## Films with (110) faces and their calculated mean nearest-neighbour distance and surface energy

For 12 films with (110) faces, the mean nearest-neighbour distance and surface energy were calculated with PET-OMAD-S+D3(BJ), using UPET, and the results are collected in the table.

```
crystal       crystal structure    film  mean nearest-neighbour distance (Å)  surface energy (J/m²)
GaAlSb2(110)              I-42d   8.7 Å                               2.6316                  0.813
HfC(110)            zinc blende   7.1 Å                               2.1012                  2.418
NbAs(110)                I4_1md   8.5 Å                               2.5443                  2.817
AlSb(110)           zinc blende  10.9 Å                               2.6302                  0.858
NbP(110)                 I4_1md   7.0 Å                               2.4418                  3.264
TiO2(110)                rutile   9.9 Å                               1.8742                  1.310
LiBO2(110)                I-42d   4.5 Å                               1.5158                  1.229
TaAlO4(110)                C2/m   3.6 Å                               1.8397                  1.092
ScInN2(110)              P4/mmm   6.8 Å                               2.2190                  1.606
GaCuSe2(110)              I-42d   7.9 Å                               2.3388                  0.684
InN(110)            zinc blende   7.1 Å                               2.0984                  1.802
AlP(110)            zinc blende  13.6 Å                               2.3319                  1.313
```

Sorting by surface energy does not put the mean nearest-neighbour distance values into any recognisable order. In the mean nearest-neighbour distance column, the top value is found for GaAlSb2(110) and the bottom value for LiBO2(110), 2.6316 Å and 1.5158 Å respectively.